For 19 point defects in crystals that contain titanium, the distance to the site's neighbours and change in volume per atom given below were calculated with MACE-MPA-0 using MACE.

```
crystal      crystal structure                                            defect  mean distance to neighbours (Å)  change in volume (%)
Ti5Se4                    I4/m                        Te-doped, cell of 27 atoms                           2.7762                   1.5
Zr4TiN5                   R-3m                                           6.67% S                           2.5137                   3.0
Ti3Co3SiGe2                P-6                        As-doped, cell of 27 atoms                           2.5515                  -0.3
Ti                      P6/mmm                        Pb-doped, cell of 36 atoms                           3.0268                   0.7
ZrTi3Si8                    Cm                        Nb-doped, cell of 24 atoms                           2.7095                   0.6
ZrTi4N5                   R-3m                         B-doped, cell of 40 atoms                           2.1688                   0.8
TiTaSi4                   F222                        Al-doped, cell of 36 atoms                           2.8525                   0.4
ZrTiN                   Pmn2_1                         C-doped, cell of 24 atoms                           2.2150                   0.1
BaTi2As2O               P4/mmm                        Cl-doped, cell of 24 atoms                           2.4193                   3.7
LaTi2BiO6                  R32                         N-doped, cell of 30 atoms                           2.0107                  -0.1
BaSrTi2O6                  R3m                                           8.33% F                           2.2066                   0.0
TiO2                      Pnnm  6.25% H, −1.5% biaxial strain in the (100) plane                           2.0671                   0.4
Ti2C                      R-3m                         B-doped, cell of 36 atoms                           2.1700                   0.4
TiSiGeSnO8                Imm2                         P-doped, cell of 36 atoms                           2.2675                   5.1
Ba2TiNbO6               P4/mmm                         P-doped, cell of 40 atoms                           2.2941                   3.7
TiS                    WC type                        Zr-doped, cell of 36 atoms                           2.5591                   1.2
TiSi4C5                     Cm                        Al-doped, cell of 30 atoms                           2.0505                   1.1
TiTa2NbC4                 Cmmm                                           12.5% B                           2.2463                   1.2
Ti2Sn                 P6_3/mmc                                          12.5% Sb                           2.9226                  -0.2
```

The largest distance to the site's neighbours belongs to Pb-doped Ti, at 3.0268 Å. The smallest belongs to N-doped LaTi2BiO6, at 2.0107 Å. In this table, the distance to the site's neighbours and the change in volume per atom show no clear relation.

A mean distance to the site's neighbours of 2.1556 Å holds for the 3 crystals that contain carbon, against 2.4726 Å for the rest. The distance to the site's neighbours hardly separates Zr4TiN5 with 6.67% S from As-doped Ti3Co3SiGe2 (2.5137 Å and 2.5515 Å), while the change in volume per atom does: 3.0 % for Zr4TiN5 with 6.67% S, -0.3 % for As-doped Ti3Co3SiGe2.